Calculated values of density and volume per atom for 12 crystals that contain carbon are collected in the table. The calculations used PBEsol in GPAW. Mean atomic masses are taken from the formula and are not results of the calculations.

```
crystal,structure,mean atomic mass (u),density (g/cm³),volume per atom (Å³)
Ge5Pb2C,P3m1,98.70,6.873,23.8
Ta2CN,I4_1/amd,96.98,14.965,10.8
Hf2Ta3C5,R-3m,95.99,13.910,11.5
HfGeSnC,P3m1,95.46,8.252,19.2
W4MoC5,Cm,89.14,14.431,10.3
ZrHf5C2N4,P-3m1,88.64,12.458,11.8
Si6GeSn4C,P-4m2,60.67,4.467,22.6
TiMo3C4,P-6m2,47.97,7.731,10.3
GeC,NiAs type,42.32,6.720,10.5
KCdCClO3,P-6m2,35.28,3.638,16.1
TiC,P6_3/mmc,29.94,4.201,11.8
NaCN,Pmmn,16.34,1.742,15.6
```

The density is highest for Ta2CN (14.965 g/cm³) and lowest for NaCN (1.742 g/cm³). As a rule, a higher density goes with a higher mean atomic mass in this table. Compare W4MoC5 with Ge5Pb2C: W4MoC5 has the higher density, 14.431 g/cm³ against 6.873 g/cm³, and still its mean atomic mass (89.14 u) is lower than that of Ge5Pb2C (98.70 u). In Ge5Pb2C the atoms are heavier than in W4MoC5, yet Ge5Pb2C is less dense. The larger volume per atom accounts for this: 23.8 Å³ for Ge5Pb2C against 10.3 Å³ for W4MoC5, and density is mean atomic mass over volume per atom.